Sheets that contain tellurium: work function and density of states near the Fermi level

Tabulated are calculated work function and density of states near the Fermi level (r2SCAN, GPAW) for 9 sheets that contain tellurium. All crystal structures had been relaxed with PBE+D3(BJ) prior to these calculations.

| crystal | form | work function (eV) | DOS within 0.2 eV of the Fermi level (states/eV per atom) |
|---|---|---|---|
| B2TeS2 | turned 180°, S over S | 3.7 | 0.26 |
| WTe2 | 2 layers | 4.5 | 0.15 |
| HfTeSe | 2 layers | 4.8 | 0.15 |
| ZrTe2 | 3 layers | 5.0 | 0.26 |
| NbTeSe | 2 layers | 5.1 | 0.94 |
| FeTe | 4 layers | 4.7 | 0.49 |
| HfTe2 | 2 layers | 4.8 | 0.21 |
| PtTe | 2 layers | 4.8 | 0.44 |
| ZrHfTe2Se2 | 2 layers | 5.0 | 0.15 |

The 3 crystals that contain hafnium have a mean density of states near the Fermi level of 0.17 states/eV per atom, against 0.42 states/eV per atom for the rest. No clear trend links the work function to the density of states near the Fermi level for these crystals.